Below are the layer spacing and density of states near the Fermi level of 8 sheets that contain molybdenum. Each value was computed with r2SCAN+rVV10 in VASP.

```
crystal     layer spacing (Å)  DOS within 0.2 eV of the Fermi level (states/eV per atom)
ZrMoTe2Se2              7.221                                                       0.52
MoSnSe2S2               6.062                                                       0.29
ReMoS4                  6.186                                                       0.51
NbWMoS6                 6.086                                                       0.32
MoPI                    6.376                                                       0.49
TaMoS4                  6.144                                                       0.37
ReMoSe4                 6.571                                                       0.46
NbMoS4                  6.126                                                       0.41
```

Sorted by layer spacing, the crystals fall roughly into the same order by density of states near the Fermi level. A larger layer spacing usually comes with a higher density of states near the Fermi level. Compare ReMoSe4 (layer spacing 6.571 Å, density of states near the Fermi level 0.46 states/eV per atom) with ReMoS4 (layer spacing 6.186 Å, density of states near the Fermi level 0.51 states/eV per atom). The layer spacing is larger for ReMoSe4, but the density of states near the Fermi level is lower, contrary to the tendency. ZrMoTe2Se2 has the highest density of states near the Fermi level in the table (0.52 states/eV per atom). The lowest density of states near the Fermi level is found for MoSnSe2S2 (0.29 states/eV per atom).